**Calculated net spin moments per atom for crystals that contain cobalt**

This brief covers 18 crystals that contain cobalt. The net spin moments per atom in the table come from my r2SCAN calculations in the unnamed plane-wave code. I used structures that had already been relaxed with PBE. Unlike the other columns, the mean atomic mass follows from the formula alone.

| crystal | structure | net moment per atom (μB) | mean atomic mass (u) |
|---|---|---|---|
| ZnCoPdPt | Pmm2 | 0.62 | 106.5 |
| In6CoCu2Pd3 | P2/m | 0.09 | 99.5 |
| CoRu | R-3m | 0.00 | 80.0 |
| CoMo | R-3m | 0.00 | 77.4 |
| TaNb2Co8Ni | Pmm2 | 0.38 | 74.7 |
| NbCo8Mo3 | P-4m2 | 1.30 | 71.0 |
| MnCoNiPd | Pmmm | 1.69 | 69.7 |
| Nb3AlCo8 | R3m | 0.95 | 64.8 |
| Mn3Co3SbAsP | P-6 | 1.36 | 63.3 |
| TaNbAl4Co6 | Pmm2 | 0.36 | 61.3 |
| Cs3CoF6 | Fm-3m | 0.40 | 57.2 |
| MnFe5CoNi | P4/mmm | 2.47 | 56.5 |
| CaCoPdP2 | I-4m2 | 0.00 | 53.5 |
| FeCo3Si3Ge | R3 | 0.37 | 48.7 |
| MgCd2CoO4 | P3m1 | 0.38 | 46.5 |
| Fe3CoB2 | Fmm2 | 1.38 | 41.3 |
| Li2VCoP2 | P-4m2 | 0.36 | 31.0 |
| AlCo4SiO8 | F-43m | 0.93 | 29.9 |

Mean net spin moment per atom: 1.84 μB for the 3 crystals that contain manganese, 0.50 μB for all others. There is no evident trend connecting the net spin moment per atom with the mean atomic mass in these data.